Table of elastic constant C44 and Debye temperature for crystals that contain sulfur

Listed here are 14 crystals that contain sulfur with their elastic constant C44 and Debye temperature, all calculated with PET-MAD-S 1.6 using UPET.

\begin{tabular}{lrr}
\hline
crystal & C44 (GPa) & elastic Debye temperature (K) \\
\hline
Al2S3 (R-3c) & 51.43 & 571.0 \\
Zn4SO7 (F-43m) & 55.45 & 390.3 \\
Cu3AsS4 (I-42m) & 46.63 & 341.1 \\
WS3 (P6/mmm) & 18.08 & 336.6 \\
Sr3SeS2 (P-3m1) & 39.70 & 311.4 \\
MgZn5Se3S3 (P3m1) & 24.01 & 305.7 \\
CuS (zinc blende) & 31.52 & 290.8 \\
CdSnSeS (P4/mmm) & 19.68 & 248.3 \\
Cu6TeSeS4 (P3m1) & 16.37 & 233.7 \\
ZnHgSeS (P3m1) & 17.01 & 204.5 \\
MgHg4S5 (I-4m2) & 20.76 & 165.8 \\
ScAgS2 (I-42d) & 9.80 & 165.0 \\
MoTeS (F-43m) & 18.76 & 163.8 \\
Cd2Hg6Te6SeS (R3m) & 8.94 & 133.1 \\
\hline
\end{tabular}

Of the crystals listed, Zn4SO7 has the highest elastic constant C44 (55.45 GPa) and Cd2Hg6Te6SeS the lowest elastic constant C44 (8.94 GPa). Crystals with a higher Debye temperature tend to have a higher elastic constant C44 as well. WS3 is an exception: its Debye temperature is higher than that of CuS (336.6 K against 290.8 K), yet its elastic constant C44 is lower (18.08 GPa against 31.52 GPa). The 3 crystals that contain tellurium have a mean elastic constant C44 of 14.69 GPa, against 30.37 GPa for the rest. A nearly identical Debye temperature need not mean a similar elastic constant C44, as Cu3AsS4 (341.1 K, 46.63 GPa) and WS3 (336.6 K, 18.08 GPa) show.